Using VASP with PBEsol+U, we obtained the band gaps of 13 crystals of space group R3, listed in the table below. Structures used here come from earlier relaxations with PBE. The mean atomic mass is not a result of the calculations. It follows directly from the formula.

```
crystal    mean atomic mass (u)  band gap (eV)
HfCd2SnO6                    62          1.726
Cd2GeSnO6                    51          1.019
TiTaMn2O6                    43          0.000
AlFe2BiO6                    44          1.834
TiVMn2O6                     30          0.978
Ti2CoNiO6                    31          2.402
AlGaIn2O6                    42          1.884
Mg2HfSnO6                    44          3.589
HfTiNi2O6                    44          3.175
Zn2GeSnO6                    42          1.857
Sc2AlGaO6                    28          4.452
Lu2AlGaO6                    54          4.046
CoNi2WO6                     46          1.671
```

Sc2AlGaO6 reaches the largest band gap in the table (4.452 eV), while TiTaMn2O6 has the smallest (0.000 eV). The band gap and the mean atomic mass show no clear relation in this table.